The density, shear modulus and elastic constant C11 listed here for 11 crystals of three elements are calculated values (MACE-MPA-0, MACE).

| crystal | density (g/cm³) | shear modulus (GPa) | C11 (GPa) |
|---|---|---|---|
| Be4TeS7 (F-43m) | 2.7 | 23 | 71 |
| ZrS2O6 (Pa-3) | 2.7 | 17 | 77 |
| Sc2PI3 (P4/mmm) | 4.6 | 25 | 78 |
| AlIn2As3 (P3m1) | 4.9 | 23 | 95 |
| InAlSb2 (P-4m2) | 4.9 | 20 | 79 |
| ScInO3 (R3) | 5.2 | 65 | 269 |
| Al4Ni5Cu (P4/mmm) | 6.5 | 62 | 193 |
| PbTiO3 (cubic perovskite) | 8.0 | 89 | 286 |
| AlCoMo2 (F-43m) | 8.3 | 62 | 290 |
| Ni6Sn2P (P-62m) | 8.6 | 26 | 189 |
| Ag4Hg4Pd (I4/mmm) | 12.6 | 12 | 84 |

- Crystals with a higher density tend to have a higher elastic constant C11.
- The tendency fails for Ag4Hg4Pd compared with ScInO3. Its density is higher (12.6 g/cm³ against 5.2 g/cm³), but its elastic constant C11 is lower (84 GPa against 269 GPa).
- A further exception is Ni6Sn2P compared with PbTiO3. The density of Ni6Sn2P (8.6 g/cm³) is higher than that of PbTiO3 (8.0 g/cm³), but its elastic constant C11 (189 GPa) is lower than that of PbTiO3 (286 GPa).